**Point defects in crystals that contain fluorine: maximum atomic spin moment and maximum gap near the Fermi level**

The table below gives the maximum atomic spin moment and maximum gap near the Fermi level of 6 point defects in crystals that contain fluorine, calculated with revPBE in SIESTA 5.4.2. The geometries used here are not relaxed with the same method as the properties. They come from an earlier relaxation with PBEsol.

| crystal | crystal structure | defect | max. spin moment of an atom (μB) | max. gap near the Fermi level (eV) |
|---|---|---|---|---|
| MnNiF4 | Cmmm | F vacancy (next to 1 Mn and 2 Ni), cell of 23 atoms | 4.6 | 0.5 |
| CsNiF3 | P6_3/mmc | Cs vacancy, cell of 29 atoms | 1.7 | 1.6 |
| MgF2 | Pa-3 | S-doped, cell of 24 atoms | 0.7 | 3.9 |
| CsBrF4 | Immm | S-doped, cell of 24 atoms | 0.6 | 1.4 |
| KMgF3 | cubic perovskite | Sb-doped, cell of 35 atoms | 0.6 | 3.1 |
| Li6MgF8 | Fm-3m | Li vacancy, cell of 29 atoms | 0.1 | 8.7 |

Of the crystals listed, the F vacancy in MnNiF4 has the largest maximum atomic spin moment, at 4.6 μB, and the Li vacancy in Li6MgF8 the smallest maximum atomic spin moment, at 0.1 μB. There is a general tendency for the maximum atomic spin moment to be smaller where the maximum gap near the Fermi level is larger, although the pattern is not strict. S-doped MgF2 and S-doped CsBrF4 illustrate an exception: the maximum gap near the Fermi level of S-doped MgF2 (3.9 eV) is larger than that of S-doped CsBrF4 (1.4 eV), but the maximum atomic spin moment of S-doped MgF2 (0.7 μB) is larger than that of S-doped CsBrF4 (0.6 μB). Splitting the table, the 3 entries that contain magnesium average 0.5 μB in maximum atomic spin moment, compared with 2.3 μB for the others.